# Calculated Fermi velocity, density of states near the Fermi level, lattice parameter c and volume per atom for crystals with the hcp structure

The following table gives calculated values of Fermi velocity, density of states near the Fermi level, lattice parameter c and volume per atom for 13 crystals with the hcp structure. All calculations used rSCAN and were run in GPAW.

```
crystal,mean Fermi velocity (×10⁵ m/s),DOS within 0.2 eV of the Fermi level (states/eV per atom),c (Å),volume per atom (Å³)
Ru,6.6,0.80,4.256,13.5
Y,2.7,1.89,5.706,33.4
Ta,5.1,1.22,5.127,18.5
La,3.5,1.90,6.031,38.0
Mg,9.4,0.36,5.110,22.6
Ag,13.7,0.27,4.790,17.3
Rh,3.8,1.67,4.369,13.9
Ti,3.2,0.90,4.620,17.2
Sb,11.3,0.66,5.279,27.2
Hf,4.6,0.67,5.036,22.4
Al,15.4,0.38,4.662,16.1
Tl,11.3,0.42,5.429,29.9
Zr,3.7,0.86,5.141,23.4
```

At one end of the volume per atom range stands La with 38.0 Å³. At the other end stands Ru with 13.5 Å³. The lattice parameter c and the volume per atom tend to rise together: where the lattice parameter c is larger, the volume per atom is usually larger too. The trend does not hold for every pair. Ta has the larger lattice parameter c (5.127 Å against 5.110 Å), yet its volume per atom is smaller than that of Mg (18.5 Å³ against 22.6 Å³).